A table of distance to the site's neighbours and gap between filled and empty levels for chlorine-doped crystals that contain oxygen

Calculated values of distance to the site's neighbours and gap between filled and empty levels for 6 chlorine-doped crystals that contain oxygen are collected in the table. All calculations used HSE06 and were run in the unnamed plane-wave code.

| crystal | crystal structure | defect | mean distance to neighbours (Å) | gap between filled and empty levels (eV) |
|---|---|---|---|---|
| BaLa2PdO5 | P4/mbm | Cl-doped, cell of 36 atoms | 2.331 | 2.316 |
| CaTiGeO5 | C2/c | Cl-doped, cell of 32 atoms | 2.176 | 1.696 |
| Ba3SrTa2O9 | P6_3/m | Cl-doped, cell of 30 atoms | 3.065 | 1.302 |
| Ba2LaRuO6 | P-1 | Cl-doped, cell of 40 atoms | 2.413 | 1.035 |
| SrTiO3 | I4/mcm | Cl-doped, cell of 40 atoms | 2.304 | 0.000 |
| KNbO3 | Amm2 | Cl-doped, cell of 40 atoms | 2.526 | 0.000 |

The distance to the site's neighbours and the gap between filled and empty levels show no clear relation in this table. Of the crystals listed, 3 contain barium. Their gap between filled and empty levels averages 1.551 eV, that of the others 0.565 eV. Although the distance to the site's neighbours is almost equal for the two crystals (2.331 Å for Cl-doped BaLa2PdO5, 2.304 Å for Cl-doped SrTiO3), they differ clearly in gap between filled and empty levels (2.316 eV against 0.000 eV).